The table lists the change in volume per atom and distance to the site's neighbours of 7 selenium-doped crystals. All values were calculated with MACE-MPA-0+D3(BJ) in MACE.

```
crystal,crystal structure,defect,change in volume (%),mean distance to neighbours (Å)
KBr,CsCl type,"Se-doped, cell of 32 atoms",0.9,3.30
ZrNCl,R-3m,"Se-doped, cell of 24 atoms",1.8,2.98
MgS,P6_3mc,"Se-doped, cell of 48 atoms",0.7,2.54
AlGa2AsP2,P3m1,"Se-doped, cell of 24 atoms",-0.1,2.52
ZnS,P6_3mc,"Se-doped, cell of 48 atoms",0.7,2.41
ZrCl4,P2/c,"Se-doped, cell of 30 atoms",0.7,2.41
Ir2Br3Cl3,Pm,"Se-doped, cell of 32 atoms",-0.3,2.37
```

A larger change in volume per atom usually goes with a larger distance to the site's neighbours in this table. The trend fails for Se-doped ZnS against Se-doped AlGa2AsP2. Change in volume per atom: 0.7 % and -0.1 %. Distance to the site's neighbours: 2.41 Å and 2.52 Å. The distance to the site's neighbours of Se-doped ZnS is smaller despite the larger change in volume per atom. The distance to the site's neighbours is largest for Se-doped KBr and smallest for Se-doped Ir2Br3Cl3. The two values are 3.30 Å and 2.37 Å.